For 13 crystals of space group P3m1, the table gives the volume per atom and density as PBE calculations in VASP yield them. The formula alone determines the mean atomic mass, so this column is not a calculated result.

```
crystal,volume per atom (Å³),density (g/cm³),mean atomic mass (u)
Si5C19,7.89,3.23,15
Al3Si2N3,12.56,2.96,22
Si2C,12.86,2.94,23
Mg2Si3N,17.35,2.34,24
BaMg3H4,17.03,2.61,27
AlGa2N3,11.39,5.07,35
Mg3CdSe2O2,15.91,4.90,47
ZnBeSe,17.48,4.86,51
Si2Ge3,17.68,5.15,55
MgCd2S3,25.05,3.81,58
PtSiGe3,21.76,6.73,88
Ge2SnTe3,29.72,6.02,108
Tl2Se,38.99,6.92,163
```

- The density ranges from 2.34 g/cm³ for Mg2Si3N to 6.92 g/cm³ for Tl2Se.
- As a rule, the crystals with the higher density also show the higher mean atomic mass.
- One exception involves Si5C19 and Mg2Si3N. Although Si5C19 has the higher density, with 3.23 g/cm³ against 2.34 g/cm³, its mean atomic mass of 15 u is lower than that of Mg2Si3N, 24 u.
- The volume per atom explains why Mg2Si3N is less dense than Si5C19 although its atoms are heavier: 17.35 Å³ for Mg2Si3N, against 7.89 Å³ for Si5C19.
- Averaged over the 3 crystals that contain germanium, the density comes to 5.97 g/cm³, compared with 3.96 g/cm³ for the rest.

PBE usually gives volumes slightly larger than measured, and so densities slightly too low.